## Results for crystals that contain titanium: density and volume per atom

For 16 crystals that contain titanium, density and volume per atom were calculated with PBEsol in the unnamed plane-wave code. The table sums up what came out. The mean atomic mass in the table is not a calculated result. It follows directly from the formula.

```
crystal,density (g/cm³),mean atomic mass (u),volume per atom (Å³)
TiB3 (Cu3Au type),4.24,20.1,7.9
Ti2HC (R-3m),4.65,27.2,9.7
TiB (zinc blende),3.30,29.3,14.8
TiB (P4/mmm),4.72,29.3,10.3
TiAl2O5 (Cmcm),3.71,22.7,10.2
TiAu4 (I4/m),16.80,167.1,16.5
BaTiO3 (P4mm),6.12,46.6,12.7
TiO2 (P4_2/mnm),4.28,26.6,10.3
Ti3O5 (C2/m),4.37,27.9,10.6
RbTi (CsCl type),3.44,66.7,32.1
TiSi (P-6m2),4.30,38.0,14.7
Ti2O3 (Pnma),5.40,28.7,8.8
TiCr2 (cubic Laves),6.48,50.6,13.0
TiAl3 (Pmm2),3.37,32.2,15.9
ZrTi15C16 (Im-3m),5.16,31.3,10.1
LaTiO3 (cubic perovskite),6.54,47.0,11.9
```

Sorting by volume per atom mostly sorts by mean atomic mass as well: crystals with a larger volume per atom generally show a higher mean atomic mass. TiB (zinc blende) and LaTiO3 are a case where it does not hold. TiB (zinc blende) has 14.8 Å³ for volume per atom and LaTiO3 has 11.9 Å³, yet the mean atomic mass of TiB (zinc blende) is lower, at 29.3 u against 47.0 u. RbTi comes out on top for volume per atom with 32.1 Å³, while TiB3 sits at the bottom with 7.9 Å³.